## Distance to the site's neighbours and change in volume per atom for point defects in crystals that contain phosphorus: calculated values

For 10 point defects in crystals that contain phosphorus, we calculated distance to the site's neighbours and change in volume per atom with PBE+D3(BJ) as implemented in CP2K, and the results are collected below.

```
crystal	crystal structure	defect	mean distance to neighbours (Å)	change in volume (%)
Al4PN3	P3m1	16.7% C	1.9366	0.854
Al3Ga3P2N4	Cm	25% C	1.9662	-5.013
Ga3In3As4P2	C222	C-doped, cell of 24 atoms	2.1401	-3.795
GaP	I-4m2	6.25% Zn, +1.5% biaxial strain in the (001) plane	2.3599	-0.272
Ca2P	R-3m	8.33% O, −1% biaxial strain in the (0001) plane	2.5560	-1.788
Al2SbP	P-4m2	Sn-doped, cell of 32 atoms	2.6132	0.091
AlIn7As6P2	Pm	8.33% Ge	2.6339	0.027
AlGa5As5P	P3m1	20% Te	2.7086	5.987
In4AsP3	Amm2	Sb-doped, cell of 32 atoms	2.7578	1.367
In5As2P3	Cm	16.7% Sn	2.7835	3.630
```

The largest distance to the site's neighbours in the table belongs to In5As2P3 with 16.7% Sn (2.7835 Å), the smallest to Al4PN3 with 16.7% C (1.9366 Å). The change in volume per atom and the distance to the site's neighbours move in the same direction for most of these crystals, with a larger change in volume per atom generally meaning a larger distance to the site's neighbours. Look at Al4PN3 with 16.7% C and Ca2P with 8.33% O to see that the rule is not strict: Al4PN3 with 16.7% C has a larger change in volume per atom (0.854 % against −1.788 %), but a smaller distance to the site's neighbours (1.9366 Å against 2.5560 Å).